Calculated values of change in volume per atom and distance to the site's neighbours for 16 point defects in crystals that contain magnesium follow. Method: MACE-MPA-0. Program: MACE.

\begin{tabular}{lrrrr}
\hline
crystal & crystal structure & defect & change in volume (\%) & mean distance to neighbours (Å) \\
\hline
MgTa2O6 & P4\_2/mnm & Se-doped, cell of 36 atoms & 4.2 & 2.431 \\
MgZnO2 & P3m1 & 11.1\% Ag & 1.8 & 2.276 \\
MgB2 & P6/mmm & Ga-doped, cell of 24 atoms & -0.5 & 2.497 \\
BaLi2MgP2O8 & P-3 & Ge-doped, cell of 42 atoms & 2.1 & 1.767 \\
MgCdSn2O6 & R3 & V-doped, cell of 40 atoms & -1.2 & 1.996 \\
Mg2CdO3 & P-3m1 & N-doped, cell of 24 atoms & 0.1 & 2.236 \\
Mg2Zn3CdS6 & P3m1 & 16.7\% P & 0.6 & 2.399 \\
Y4MgZnSe8 & F-43m & Sb-doped, cell of 28 atoms & 1.7 & 2.942 \\
Mg5Zn2O7 & C2/m & 20\% Cu & 0.6 & 2.160 \\
Ba2MgB6O12 & R-3 & K-doped, cell of 42 atoms & 2.5 & 2.991 \\
Mg3Br4F2 & I4/mmm & Se-doped, cell of 36 atoms & -0.1 & 2.562 \\
MgZnSi2O6 & R3 & 25\% Ga & 4.2 & 1.976 \\
MgZnSeS & Pmm2 & Cu-doped, cell of 32 atoms & 0.2 & 2.414 \\
Mg2Pd3O8 & P6\_3mc & Ir-doped, cell of 26 atoms & 0.6 & 2.007 \\
MgZn3O4 & Cm & Sn-doped, cell of 32 atoms & 3.0 & 2.243 \\
MgZn2S3 & P3m1 & Te-doped, cell of 48 atoms & 1.7 & 2.640 \\
\hline
\end{tabular}

In this table, the change in volume per atom does not follow the distance to the site's neighbours in any clear way.